## Outward shift of the neighbours, density of states near the Fermi level and defect formation energy across point defects in crystals that contain magnesium

For 12 point defects in crystals that contain magnesium, outward shift of the neighbours, density of states near the Fermi level and defect formation energy were calculated with r2SCAN, using the unnamed code. The results are tabulated below.

<table>
<tr><th>crystal</th><th>crystal structure</th><th>defect</th><th>mean outward shift of neighbours (Å)</th><th>DOS within 0.4 eV of the Fermi level (states/eV per atom)</th><th>defect formation energy (eV)</th></tr>
<tr><td>CaMgSi2Ge2</td><td>R3m</td><td>Ge-on-Si antisite (site 1 of 2), cell of 24 atoms</td><td>0.028</td><td>0.167</td><td>−0.15</td></tr>
<tr><td>Mg2BiO4</td><td>spinel</td><td>Bi vacancy, cell of 27 atoms</td><td>0.228</td><td>0.308</td><td>7.39</td></tr>
<tr><td>Mg2Pd3Si</td><td>R-3m</td><td>Si vacancy, cell of 23 atoms</td><td>0.016</td><td>0.323</td><td>2.43</td></tr>
<tr><td>Mg6CuSb</td><td>Amm2</td><td>Cu vacancy, cell of 31 atoms</td><td>0.011</td><td>0.333</td><td>0.28</td></tr>
<tr><td>La2MgZn3Al4</td><td>P-4m2</td><td>Mg-on-La antisite, cell of 30 atoms</td><td>−0.011</td><td>0.334</td><td>2.99</td></tr>
<tr><td>MgZn2As2P4</td><td>P-42m</td><td>Zn vacancy, cell of 35 atoms</td><td>0.399</td><td>0.390</td><td>0.50</td></tr>
<tr><td>Li2Mg</td><td>Cmcm</td><td>Mg vacancy, cell of 35 atoms</td><td>−0.038</td><td>0.452</td><td>0.56</td></tr>
<tr><td>LiMg14Zr</td><td>Amm2</td><td>Mg vacancy (site 2 of 7), cell of 31 atoms</td><td>−0.024</td><td>0.459</td><td>1.02</td></tr>
<tr><td>LaMgGa</td><td>P-62m</td><td>Mg vacancy, cell of 26 atoms</td><td>−0.002</td><td>0.492</td><td>1.48</td></tr>
<tr><td>MgNbPt2</td><td>P4/mmm</td><td>Nb-on-Mg antisite, cell of 32 atoms</td><td>−0.003</td><td>0.519</td><td>1.62</td></tr>
<tr><td>Mg3HfNi8</td><td>R3m</td><td>Ni-on-Mg antisite (next to 3 Hf, 1 Mg and 12 Ni), cell of 36 atoms</td><td>−0.039</td><td>0.906</td><td>0.63</td></tr>
<tr><td>YMg</td><td>P-6m2</td><td>Mg-on-Y antisite (next to 12 Y), cell of 24 atoms</td><td>−0.032</td><td>1.045</td><td>−0.07</td></tr>
</table>

- Outward shift of the neighbours is largest for the Zn vacancy in MgZn2As2P4, at 0.399 Å, and smallest for the Ni-on-Mg antisite in Mg3HfNi8, at −0.039 Å.
- Outward shift of the neighbours and density of states near the Fermi level tend to move in opposite directions: where outward shift of the neighbours is larger, density of states near the Fermi level is usually lower.
- Compare the Zn vacancy in MgZn2As2P4 and the Si vacancy in Mg2Pd3Si: outward shift of the neighbours is 0.399 Å and 0.016 Å, density of states near the Fermi level is 0.390 states/eV per atom and 0.323 states/eV per atom. So the Zn vacancy in MgZn2As2P4 has the larger outward shift of the neighbours but the higher density of states near the Fermi level.
- Likewise, the Nb-on-Mg antisite in MgNbPt2 does not follow the tendency when set against the Mg vacancy in Li2Mg. Its outward shift of the neighbours is larger (−0.003 Å compared with −0.038 Å), and still its density of states near the Fermi level is higher (0.519 states/eV per atom compared with 0.452 states/eV per atom).

Defects here carry no charge. Energies are given for atoms exchanged with the pure elements.